# Minimum direct gaps in crystals that contain tin

Here we compare 7 crystals that contain tin. We calculate their minimum direct gaps with PBEsol, using SIESTA. Before these calculations, we relax the crystal structures with rev-vdW-DF2. The formula gives the mean atomic mass directly, independent of the calculations.

| crystal | structure | minimum direct gap (eV) | mean atomic mass (u) |
|---|---|---|---|
| SnSe | Pnma | 0.7 | 98.84 |
| GeSnSe2 | P2_1/m | 0.8 | 87.32 |
| ZnSnO2 | Pm | 1.4 | 54.02 |
| CdSnO2 | Pm | 1.5 | 65.78 |
| GeSnS3 | P2_1/c | 1.5 | 57.50 |
| MgSnO2 | P4mm | 1.7 | 43.75 |
| MgSnO2 | Pm | 1.7 | 43.75 |

On average, the minimum direct gap is 1.6 eV for the 4 crystals that contain oxygen and 1.0 eV for the others. On the whole, the crystals with the larger minimum direct gap have the lower mean atomic mass. Compare CdSnO2 and ZnSnO2. The minimum direct gap of CdSnO2 is larger, 1.5 eV against 1.4 eV, but its mean atomic mass is higher: 65.78 u against 54.02 u.